**Computed electron affinity and ionisation energy of films that contain palladium**

This table holds the electron affinity and ionisation energy that I calculated for 8 films that contain palladium. The calculations were done with r2SCAN in the unnamed plane-wave code.

| crystal | crystal structure | film | electron affinity (eV) | ionisation energy (eV) |
|---|---|---|---|---|
| Ba2PdO3(100) | Immm | 3.9 Å | 0.9 | 1.7 |
| CaPdBN(100) | P4/nmm | 9.3 Å | 3.0 | 3.1 |
| ThPdSn(110) | half-Heusler | 14.2 Å | 3.4 | 3.5 |
| ScPdSb(110) | half-Heusler | 11.1 Å | 3.8 | 3.9 |
| Li2PdO2(010) | Immm | 7.6 Å | 2.9 | 4.2 |
| TiPdSi2(010) | Pmc2_1 | 4.8 Å | 4.5 | 4.7 |
| PdAsSe(110) | P2_13 | 4.3 Å | 4.9 | 5.1 |
| PdSe2(010) | Pa-3 | 6.4 Å | 5.2 | 5.3 |

Of all the crystals, PdSe2(010) has the largest electron affinity, at 5.2 eV, and Ba2PdO3(100) has the smallest, at 0.9 eV. In most cases I see a higher ionisation energy go along with a larger electron affinity. This does not hold for ThPdSn(110) and Li2PdO2(010). Although ThPdSn(110) has the larger electron affinity (3.4 eV against 2.9 eV), its ionisation energy of 3.5 eV is lower than that of Li2PdO2(010), 4.2 eV.